Volume per atom, formation energy and density of crystals that contain silver

Calculated values of the volume per atom, formation energy and density for 16 crystals that contain silver are collected in the table. The calculations used SevenNet-0 in SevenNet 0.13.0. Mean atomic masses come straight from the formula, not from the calculations.

| crystal | volume per atom (Å³) | formation energy (eV/atom) | mean atomic mass (u) | density (g/cm³) |
|---|---|---|---|---|
| Sc2Nb2AgAu (Cm) | 19.5 | -0.21 | 96.8 | 8.249 |
| Ag3W (Cu3Au type) | 17.6 | 0.72 | 126.9 | 11.964 |
| In2NiCu2Ag (P-6m2) | 16.2 | 0.09 | 87.2 | 8.964 |
| Na3Ta2AgSb2O12 (R3) | 12.1 | -1.98 | 48.7 | 6.662 |
| Cs2AgAsCl6 (Fm-3m) | 29.8 | -1.28 | 66.1 | 3.679 |
| MgAg2SiTe4 (Aem2) | 32.3 | -0.24 | 97.3 | 4.999 |
| In4Ni3Cu2Ag2Pd5 (Cm) | 15.7 | -0.20 | 94.4 | 9.967 |
| In7Ag4Sb (R3m) | 25.7 | -0.04 | 113.1 | 7.299 |
| AgAu2 (CdI2 type) | 18.1 | -0.04 | 167.3 | 15.334 |
| AlCoAg (P3m1) | 14.1 | -0.01 | 64.6 | 7.593 |
| ScAgSO (I-4m2) | 16.1 | -1.42 | 50.2 | 5.192 |
| Na2AgSbO4 (P-6m2) | 15.6 | -1.07 | 42.5 | 4.511 |
| AgRu (P4/mmm) | 15.6 | 0.60 | 104.5 | 11.093 |
| Li2AgAuPd2O4 (Pmm2) | 12.7 | -0.67 | 59.6 | 7.816 |
| Na3Ag3P2 (Pmmm) | 24.8 | -0.04 | 56.8 | 3.801 |
| TaAg2SbO6 (R-3) | 12.4 | -1.48 | 61.4 | 8.204 |

For the formation energy, the extremes are Ag3W at 0.72 eV/atom and Na3Ta2AgSb2O12 at -1.98 eV/atom. On the whole, the mean atomic mass is higher where the formation energy is higher. Against this tendency, AlCoAg has a higher formation energy than MgAg2SiTe4 (-0.01 eV/atom against -0.24 eV/atom) and still a lower mean atomic mass (64.6 u against 97.3 u). Grouping the crystals helps here: the 5 that contain oxygen have a mean formation energy of -1.32 eV/atom, the rest a mean of -0.06 eV/atom.